Crystals of space group Cm that contain nitrogen: densities

Calculated values of the densities follow for 11 crystals of space group Cm that contain nitrogen. The method is r2SCAN, and the program is VASP. Mean atomic masses are obtained from the formulas, independently of any calculation.

```
crystal      density (g/cm³)  mean atomic mass (u)
B4PN3                  3.310                  14.5
AlB3P2N2               3.074                  18.7
Al3GaPN3               3.665                  28.0
AlB3As2N2              4.487                  29.7
TiGeN2O                3.848                  32.9
Al2Ga3InN6             5.463                  38.5
Nb2V2N5                6.402                  39.7
Y2Sc2AlInN6            5.561                  41.1
Al3SbPN                3.694                  41.3
AlB3Sb2N2              5.250                  41.4
YScAlInN4              5.695                  41.5
```

- The density ranges from 3.074 g/cm³ for AlB3P2N2 to 6.402 g/cm³ for Nb2V2N5.
- In most cases, a crystal whose density is higher also has a higher mean atomic mass.
- Compare Al2Ga3InN6 with Al3SbPN: the density is 5.463 g/cm³ and 3.694 g/cm³, so Al2Ga3InN6 has the higher density. The mean atomic mass of Al2Ga3InN6 (38.5 u) is nevertheless lower than that of Al3SbPN (41.3 u).
- Although the atoms of Al3SbPN are heavier on average than those of Al2Ga3InN6, the density of Al3SbPN is lower. This follows from the volume per atom, which is 18.6 Å³ for Al3SbPN and 11.7 Å³ for Al2Ga3InN6. Since density is mean atomic mass over volume per atom, the larger volume accounts for the difference.
- Nb2V2N5 and AlB3Sb2N2 deviate too: the higher density belongs to Nb2V2N5 (6.402 g/cm³, against 5.250 g/cm³ for AlB3Sb2N2), but so does the lower mean atomic mass (39.7 u, against 41.4 u).
- The lower density of AlB3Sb2N2 comes from the room its atoms occupy (13.1 Å³ per atom, against 10.3 Å³ for Nb2V2N5). Its mean atomic mass is higher, but density is mean atomic mass divided by volume per atom, and here the volume ratio is the greater.
- The values AlB3P2N2 3.074 g/cm³, AlB3As2N2 4.487 g/cm³, AlB3Sb2N2 5.250 g/cm³ show the density rising at every step down the group.
- With density values of 3.665 g/cm³ and 3.694 g/cm³, Al3GaPN3 and Al3SbPN are nearly alike in this respect, yet their mean atomic mass is 28.0 u and 41.3 u, respectively.